**Arsenic-doped crystals: calculated substitution energy, change in volume per atom and maximum gap near the Fermi level**

The table below lists the substitution energy, change in volume per atom and maximum gap near the Fermi level of 9 arsenic-doped crystals. All values were calculated with r2SCAN in the unnamed code.

```
crystal    crystal structure                                                              defect  substitution energy (eV)  change in volume (%)  max. gap near the Fermi level (eV)
MgZnSe2                 P3m1                                          As-doped, cell of 36 atoms                     2.560                  0.09                                1.90
Mg2InSbN4             Pmn2_1                                          As-doped, cell of 32 atoms                    -0.513                 -2.09                                1.69
KNaSe           half-Heusler                                          As-doped, cell of 24 atoms                     3.167                  1.12                                1.51
MgCdSeS                 Pmm2                                          As-doped, cell of 32 atoms                     2.854                  0.98                                1.13
MgCdPI                  P3m1  As-doped, −1% biaxial strain in the (0001) plane, cell of 36 atoms                     0.023                  0.29                                0.76
Sc2S3                   Fddd                                          As-doped, cell of 40 atoms                     3.198                  0.51                                0.75
ZnCu2GeS4             Pmn2_1                                          As-doped, cell of 32 atoms                     1.537                  0.97                                0.73
CaP                    P-62m                                          As-doped, cell of 72 atoms                     0.024                  0.24                                0.59
Si7Ge                     Pm                                          As-doped, cell of 32 atoms                     0.533                  0.40                                0.36
```

Broadly speaking, the substitution energy increases with the change in volume per atom in this set, so that a larger change in volume per atom generally means a higher substitution energy. The tendency does not hold for every pair. Compare As-doped MgCdSeS and As-doped Sc2S3: As-doped MgCdSeS has the larger change in volume per atom (0.98 % against 0.51 %), while its substitution energy is lower (2.854 eV against 3.198 eV). The same kind of deviation appears for As-doped MgCdPI and As-doped MgZnSe2. The change in volume per atom is larger for As-doped MgCdPI (0.29 %) than for As-doped MgZnSe2 (0.09 %), and yet As-doped MgCdPI has the lower substitution energy, 0.023 eV compared with 2.560 eV. Among these crystals, the change in volume per atom is largest for As-doped KNaSe and smallest for As-doped Mg2InSbN4, with values of 1.12 % and -2.09 % respectively. The 4 crystals that contain magnesium have a mean change in volume per atom of -0.18 %, while the others have a mean of 0.65 %.

All defects in this section are neutral. Their energies are given for atoms exchanged with the pure elements.